Collected here are the density and lattice parameter c of 8 crystals of space group Immm that contain oxygen, as obtained from HSE06 calculations in VASP 6.6.1.

| crystal | density (g/cm³) | c (Å) |
|---|---|---|
| AlO | 2.844 | 8.288 |
| Ti3SnO8 | 5.021 | 6.552 |
| GaO | 5.259 | 8.267 |
| Zr3SnO8 | 5.706 | 6.860 |
| TiSn3O8 | 6.333 | 6.675 |
| ZrSn3O8 | 6.491 | 6.788 |
| Hf3PbO8 | 9.464 | 6.881 |
| HfPb3O8 | 9.540 | 6.958 |

The density spans from 2.844 g/cm³ for AlO up to 9.540 g/cm³ for HfPb3O8. Here, density and lattice parameter c vary without any clear connection between them.